# Calculated density, minimum optical phonon frequency, maximum zone-centre phonon frequency without LO shift and mean nearest-neighbour distance of crystals of space group Cm that contain nitrogen

Using MACE-MPA-0 as implemented in MACE 0.3.16, we obtain the density, minimum optical phonon frequency, maximum zone-centre phonon frequency without LO shift and mean nearest-neighbour distance of 9 crystals of space group Cm that contain nitrogen, shown in the table.

| crystal | density (g/cm³) | min. optical phonon at Γ (cm⁻¹) | max. phonon at Γ, no LO shift (cm⁻¹) | mean nearest-neighbour distance (Å) |
|---|---|---|---|---|
| Y2ScBN4 | 3.4 | −62.1 | 1570.33 | 1.79 |
| Y2ScInN4 | 6.0 | 108.8 | 563.86 | 2.32 |
| GaInBN3 | 6.2 | −322.5 | 961.82 | 1.78 |
| GaIn3N4 | 6.5 | 91.6 | 587.74 | 2.07 |
| Cr7MoN8 | 7.0 | −35.6 | 533.17 | 2.02 |
| TiTaNb5N7 | 8.7 | 46.3 | 545.94 | 2.15 |
| ZrTaNb5N7 | 8.8 | 58.8 | 554.46 | 2.18 |
| HfTaNb5N7 | 9.8 | 62.1 | 586.95 | 2.18 |
| Ta3VN5 | 11.2 | 68.0 | 609.76 | 2.07 |

A larger mean nearest-neighbour distance largely goes together with a higher minimum optical phonon frequency, though not for every pair of crystals. ZrTaNb5N7 departs from this trend: its mean nearest-neighbour distance is larger than that of GaIn3N4 (2.18 Å against 2.07 Å), yet its minimum optical phonon frequency is lower (58.8 cm⁻¹ against 91.6 cm⁻¹). Moving one element down its group gives the series TiTaNb5N7 46.3 cm⁻¹, ZrTaNb5N7 58.8 cm⁻¹, HfTaNb5N7 62.1 cm⁻¹, and the minimum optical phonon frequency grows at each step. The minimum optical phonon frequency separates Y2ScBN4 (−62.1 cm⁻¹) clearly from GaInBN3 (−322.5 cm⁻¹), even though their values of mean nearest-neighbour distance are nearly equal at 1.79 Å and 1.78 Å. With 108.8 cm⁻¹, Y2ScInN4 tops the table in minimum optical phonon frequency, and GaInBN3 comes last with −322.5 cm⁻¹. We mark imaginary frequencies with a minus sign in the phonon table. Their presence shows that this form of the structure is not stable.